The table below lists the outward shift of the neighbours and maximum shift of a host atom of 8 point defects in crystals that contain antimony. All values were calculated with MACE-MPA-0 in MACE 0.3.16.

| crystal | crystal structure | defect | mean outward shift of neighbours (Å) | max. shift of a host atom (Å) |
|---|---|---|---|---|
| Ga2SbP | R3m | P-on-Ga antisite (next to 1 P and 3 Sb), cell of 28 atoms | -0.1 | 0.093 |
| Ru3Sb | Cu3Au type | Sb-on-Ru antisite, cell of 32 atoms | 0.0 | 0.218 |
| GaIn2SbAs2 | P3m1 | Sb-on-Ga antisite (next to 3 As and 1 Sb), cell of 36 atoms | 0.2 | 0.219 |
| BiSbTeSe2 | – | Te vacancy (next to 4 Bi and 2 Sb), sheet, cell of 19 atoms | -0.1 | 0.221 |
| AlGa4Sb5 | R3m | Ga vacancy (site 2 of 4), cell of 29 atoms | -0.3 | 0.276 |
| AlGa4InSb6 | P3m1 | Ga vacancy (site 1 of 4), cell of 35 atoms | -0.2 | 0.294 |
| Al5SbAs4 | I-4m2 | As vacancy (site 2 of 2), cell of 29 atoms | -0.4 | 0.387 |
| In5Sb2AsP2 | Cm | Sb vacancy (site 1 of 2), cell of 29 atoms | -0.6 | 0.684 |

The table shows a tendency for the outward shift of the neighbours to decrease as the maximum shift of a host atom increases. The tendency does not hold for the Sb-on-Ga antisite in GaIn2SbAs2 and the P-on-Ga antisite in Ga2SbP: the Sb-on-Ga antisite in GaIn2SbAs2 has the larger maximum shift of a host atom, 0.219 Å against 0.093 Å, but a larger outward shift of the neighbours, 0.2 Å against -0.1 Å. Averaged over the 3 crystals that contain arsenic, the maximum shift of a host atom is 0.430 Å. The remaining crystals average 0.220 Å. The maximum shift of a host atom ranges from 0.093 Å for the P-on-Ga antisite in Ga2SbP to 0.684 Å for the Sb vacancy in In5Sb2AsP2.